**Crystals that contain arsenic: effective hole mass and minimum direct gap**

The effective hole mass and minimum direct gap of 11 crystals that contain arsenic were calculated with SCAN. The program was GPAW 26.7.0. The results are in the table. Before these calculations, the structures had been relaxed with r2SCAN.

| crystal | structure | hole mass (mₑ) | minimum direct gap (eV) |
|---|---|---|---|
| AlGa2As2P | Imm2 | 0.20 | 1.726 |
| Ga2InAs2P | Imm2 | 0.13 | 0.807 |
| Ga6AsP5 | C222 | 0.21 | 1.801 |
| Al6AsP5 | C222 | 0.34 | 1.865 |
| B3AsP2 | Imm2 | 0.27 | 2.080 |
| GaBSbAs | R3m | 0.15 | 1.022 |
| In5AsP4 | Cm | 0.13 | 0.671 |
| Ga5AsP4 | Cm | 0.20 | 1.963 |
| Al8As5P3 | Amm2 | 0.33 | 1.738 |
| Al5AsP4 | Cm | 0.38 | 2.143 |
| B3Sb2As | Imm2 | 0.21 | 1.499 |

Al5AsP4 has the largest minimum direct gap in the table, 2.143 eV. The smallest minimum direct gap belongs to In5AsP4, with 0.671 eV. The effective hole mass and the minimum direct gap mostly rise together. A crystal with a larger effective hole mass usually has a larger minimum direct gap. The trend fails for Al8As5P3 and Ga5AsP4. Their effective hole mass values are 0.33 mₑ and 0.20 mₑ. Their minimum direct gap values are 1.738 eV and 1.963 eV. The minimum direct gap of Al8As5P3 is smaller, although its effective hole mass is larger. The series Al5AsP4 2.143 eV, Ga5AsP4 1.963 eV, In5AsP4 0.671 eV changes one element down a group. The minimum direct gap decreases at each step. The mean minimum direct gap is 1.868 eV for the 4 crystals that contain aluminium. For the others it is 1.406 eV.

A calculation like this does not show that a crystal can be made. Some of these crystals exist only on paper.